### Formation energy and density of crystals of space group P6/mmm

We calculated the formation energy and density of 14 crystals of space group P6/mmm. The method was PBEsol. The program was VASP. The results are collected in the table below. One column is different from the others. The mean atomic mass comes from the formula, not from the calculations.

| crystal | formation energy (eV/atom) | density (g/cm³) | mean atomic mass (u) |
|---|---|---|---|
| ZrAg3B2 | 0.4812 | 8.575 | 72.7 |
| ZnBi2 | 0.2530 | 9.713 | 161.1 |
| WSe3 | 0.2020 | 5.494 | 105.2 |
| TlSb2 | 0.0448 | 8.963 | 149.3 |
| ZrTi2 | 0.0262 | 5.567 | 62.3 |
| YAg5 | −0.1203 | 8.875 | 104.7 |
| GdCo3Ni2 | −0.1549 | 9.492 | 75.2 |
| SrAg5 | −0.1750 | 8.323 | 104.5 |
| HfSi2 | −0.2487 | 8.132 | 78.2 |
| LaOs3Si2 | −0.4157 | 12.752 | 127.6 |
| LuPt5 | −0.5889 | 18.166 | 191.7 |
| NdRu3Si2 | −0.6461 | 8.657 | 83.9 |
| LaIr3Ge2 | −0.6726 | 13.662 | 143.5 |
| GdPt5 | −0.6764 | 17.615 | 188.8 |

There is a tendency in the table. Crystals with a higher mean atomic mass generally show a higher density. It holds for most crystals, but not necessarily for all. Be careful with this trend. For WSe3, the mean atomic mass is 105.2 u and the density is 5.494 g/cm³. For GdCo3Ni2, the mean atomic mass is 75.2 u and the density is 9.492 g/cm³. Here the higher mean atomic mass comes with a density that is lower. The volume per atom of WSe3 is 31.8 Å³. For GdCo3Ni2, it is 13.2 Å³. This difference makes WSe3 the less dense crystal. It does so even though the atoms of WSe3 are heavier. Density is simply mean atomic mass divided by volume per atom. Which crystal has the highest density? The answer is LuPt5, with 18.166 g/cm³. The lowest density is found for WSe3, with 5.494 g/cm³.